Each row is one of 18 point defects in crystals that contain thorium, and the columns give the outward shift of the neighbours and maximum shift of a host atom. The numbers are calculated, using MACE-MPA-0 as implemented in MACE 0.3.16.

| crystal | crystal structure | defect | mean outward shift of neighbours (Å) | max. shift of a host atom (Å) |
|---|---|---|---|---|
| ThCl4 | I4_1/amd | Cl vacancy, cell of 29 atoms | −0.29 | 1.5 |
| ThHfSi2O8 | I-4m2 | Si vacancy (site 1 of 2), cell of 35 atoms | −0.23 | 0.7 |
| ThAu | Cmcm | Au-on-Th antisite, cell of 24 atoms | 0.09 | 0.3 |
| ThZn4 | I4/mmm | Zn vacancy (5-fold site), −1.5% biaxial strain in the (001) plane, cell of 24 atoms | −0.24 | 0.3 |
| ThPt2Si2 | P4/nmm | Th-on-Pt antisite (4-fold site), cell of 30 atoms | 0.27 | 0.3 |
| ThLaPt4Si4 | Cmmm | Pt-on-Si antisite (site 2 of 2), cell of 30 atoms | 0.19 | 0.2 |
| Th2Ni17 | P6_3/mmc | Ni vacancy (14-fold site), cell of 37 atoms | −0.01 | 0.2 |
| ThIrSi3 | I4mm | Si-on-Ir antisite, −2% biaxial strain in the (001) plane, cell of 25 atoms | 0.00 | 0.2 |
| Th2AlH4 | I4/mcm | H vacancy, cell of 41 atoms | −0.15 | 0.2 |
| ThAu2 | P6/mmm | Au-on-Th antisite, cell of 36 atoms | −0.03 | 0.1 |
| ThPd3 | P6_3/mmc | Pd vacancy (site 1 of 2), cell of 31 atoms | −0.02 | 0.1 |
| ThHf2O6 | P-31m | O vacancy, cell of 26 atoms | 0.09 | 0.1 |
| ThSc3As4 | Pm-3m | Th vacancy, cell of 31 atoms | −0.11 | 0.1 |
| ThRhSi3 | I4mm | Si-on-Rh antisite, cell of 25 atoms | 0.06 | 0.1 |
| ThSbSe | P4/nmm | Se vacancy, cell of 23 atoms | 0.05 | 0.1 |
| ThTc2Si2 | I4/mmm | Tc vacancy, +1.6% biaxial strain in the (001) plane, cell of 24 atoms | −0.04 | 0.1 |
| ThCu2Si2 | I4/mmm | Cu-on-Si antisite, cell of 25 atoms | 0.04 | 0.1 |
| Th3Y | Cu3Au type | Th-on-Y antisite, cell of 32 atoms | −0.01 | 0.0 |

The outward shift of the neighbours and the maximum shift of a host atom seem unrelated for these crystals, at least in any way the table makes clear. The outward shift of the neighbours spans from −0.29 Å for the Cl vacancy in ThCl4 up to 0.27 Å for the Th-on-Pt antisite in ThPt2Si2.